## Computed Young's modulus and volume per atom for crystals of three elements

Listed here are the Young's modulus and volume per atom of 15 crystals of three elements. Each value was computed with MACE-MPA-0 in MACE.

```
crystal           structure  Young's modulus (GPa)  volume per atom (Å³)
CoNi6Pt                Pmm2                    226                11.605
TiGeO3     cubic perovskite                    160                11.771
Si4Sn5C3                 Cm                     66                19.887
LuMnHg2              P4/mmm                     71                21.208
SrHfS3     cubic perovskite                     96                24.482
CaSiGe                  R3m                    101                22.750
Cr3Fe3Bi2             P-6m2                     49                16.395
VSb3N5                   Cm                     42                16.182
Ta2W3N5                  Cm                    377                10.290
MgCdO2                  R3m                     85                14.517
Ni8Pd3Pt               C2/m                    217                12.564
AlPtW6                 Pm-3                    325                15.671
Sr3NiO4               Pm-3m                    150                15.873
TlAgTe                 Pnma                     23                29.416
Sc4GaN5                R-3m                    326                11.103
```

Of these crystals, TlAgTe has the largest volume per atom, at 29.416 Å³. Ta2W3N5 has the smallest volume per atom, at 10.290 Å³. The Young's modulus and the volume per atom tend to run opposite. A higher Young's modulus usually comes with a smaller volume per atom. SrHfS3 and VSb3N5 go against this. The Young's modulus of SrHfS3 is higher, 96 GPa against 42 GPa. Yet its volume per atom is larger, 24.482 Å³ against 16.182 Å³. CaSiGe and Cr3Fe3Bi2 break the tendency too. CaSiGe has the higher Young's modulus, 101 GPa against 49 GPa. Yet its volume per atom is larger: 22.750 Å³ against 16.395 Å³. The 3 crystals that contain nitrogen have a mean volume per atom of 12.525 Å³. The rest average 18.012 Å³.